A table of minimum direct gaps for crystals that contain oxygen

We start with 7 crystals that contain oxygen. Their minimum direct gaps were calculated with LDA in VASP 6.6.1, and the table shows the results. Before these calculations, the structures had been relaxed with another method, r2SCAN. The column with the mean atomic mass follows from the formula alone, not from the calculations.

```
crystal          mean atomic mass (u)  minimum direct gap (eV)
HfGeO4 (I4_1/a)                  52.5                      4.3
ZnGeO3 (R3c)                     37.2                      1.8
SiGeO4 (P2_1)                    27.5                      4.4
TiSi3O8 (P3m1)                   21.7                      4.3
HfSiO4 (P6_3mc)                  45.1                      4.7
Hf3SnO8 (Immm)                   65.2                      2.6
Nb2O5 (P2/m)                     38.0                      2.5
```

The minimum direct gap ranges from 1.8 eV for ZnGeO3 up to 4.7 eV for HfSiO4. We looked for a connection between mean atomic mass and minimum direct gap in these data but found none that is clear. The 3 crystals that contain silicon have a mean minimum direct gap of 4.5 eV, while the rest average 2.8 eV.